# Computed density and band gap of selected crystals that contain tellurium

Below are the density and band gap of 6 crystals that contain tellurium, each obtained from a PBEsol calculation in VASP 6.6.1.

```
crystal            density (g/cm³)  band gap (eV)
CrPtTe4 (P-3m1)               8.52          0.000
Cu6TeSe3S2 (P3m1)             5.95          0.000
SbTe (rock salt)              6.83          0.000
Ge2Sn2Te3Se (Cm)              6.34          0.257
Mg2HgTeSeS (Pm)               4.84          0.499
Rb2YTe2F (Cmmm)               4.55          0.773
```

A higher density mostly goes with a smaller band gap in this table. Ge2Sn2Te3Se has a higher density than Cu6TeSe3S2 (6.34 g/cm³ against 5.95 g/cm³). Its band gap is nevertheless larger: 0.257 eV against 0.000 eV.